We ran PBE calculations in GPAW 26.7.0 for 8 films with (11-20) faces, and the table gives their work function and density of states near the Fermi level.

| crystal | crystal structure | film | work function (eV) | DOS within 0.2 eV of the Fermi level (states/eV per atom) |
|---|---|---|---|---|
| CoPtSi4(11-20) | R-3m | 3.9 Å | 4.7 | 0.4 |
| MoN(11-20) | – | 9 Å, Mo at the surface | 4.4 | 0.6 |
| MoC(11-20) | WC type | 7.3 Å | 4.2 | 0.5 |
| PdPt(11-20) | R-3m | 5.6 Å | 5.2 | 2.0 |
| MnAlNi(11-20) | P6_3/mmc | 4.1 Å | 4.6 | 1.1 |
| TiWN(11-20) | P3m1 | 6.0 Å | 3.5 | 0.7 |
| IrRuSi4(11-20) | R-3m | 4.0 Å | 4.7 | 0.6 |
| ZnCo3Si5(11-20) | P3m1 | 5.7 Å | 4.7 | 0.6 |

Knowing the density of states near the Fermi level of a crystal in this table tells little about its work function.